Crystals of space group Pm that contain nitrogen and their bulk modulus, density and volume per atom

The bulk modulus, density and volume per atom given below for 9 crystals of space group Pm that contain nitrogen were obtained from SevenNet-0 calculations performed with SevenNet 0.13.0.

| crystal | bulk modulus (GPa) | density (g/cm³) | volume per atom (Å³) |
|---|---|---|---|
| La2C2BrN4Cl | 71.01 | 4.686 | 16.8 |
| GeSn5N8 | 100.48 | 5.565 | 16.6 |
| Na2PNO6 | 14.97 | 2.122 | 14.6 |
| AlGa3In4N8 | 149.92 | 6.127 | 13.7 |
| Al3GaIn4N8 | 157.82 | 5.607 | 13.4 |
| Y2Sc6AlInN10 | 194.35 | 5.059 | 12.0 |
| Si4GeSnN8 | 175.65 | 4.148 | 11.9 |
| HfSi5N8 | 198.57 | 4.391 | 11.6 |
| YAl4Ga4InN10 | 198.47 | 6.061 | 10.0 |

There is a general tendency for the volume per atom to decrease as the bulk modulus increases. The trend does not hold for La2C2BrN4Cl and Na2PNO6. The bulk modulus is higher for La2C2BrN4Cl (71.01 GPa) than for Na2PNO6 (14.97 GPa), but the volume per atom of La2C2BrN4Cl, 16.8 Å³, is larger than the 14.6 Å³ of Na2PNO6. Taking the 4 entries that contain indium separately, we obtain a mean bulk modulus of 175.14 GPa, against 112.14 GPa for the rest of the table.